For 7 films with (11-20) faces that contain sulfur, the surface energy and mean nearest-neighbour distance were calculated with SevenNet-0, using SevenNet 0.13.0, and are given in the following table.

| crystal | crystal structure | film | surface energy (J/m²) | mean nearest-neighbour distance (Å) |
|---|---|---|---|---|
| Pb2SeS(11-20) | R-3m | 4.2 Å | 0.2 | 2.749 |
| Ni2SeS(11-20) | P-6m2 | 5.4 Å | 0.2 | 2.222 |
| Zn2SeS(11-20) | R3m | 3.9 Å | 0.3 | 2.311 |
| Sc2SeSO(11-20) | P6_3mc | 3.6 Å | 0.6 | 2.257 |
| KGdS2(11-20) | R-3m | 6.1 Å | 0.7 | 2.824 |
| Al2CS(11-20) | R3m | 13.8 Å | 0.9 | 2.018 |
| NaLuS2(11-20) | R-3m | 5.8 Å | 0.9 | 2.652 |

Of all crystals listed, KGdS2(11-20) has the largest mean nearest-neighbour distance (2.824 Å) and Al2CS(11-20) the smallest (2.018 Å). For the crystals in the table, the surface energy does not follow the mean nearest-neighbour distance in any evident way.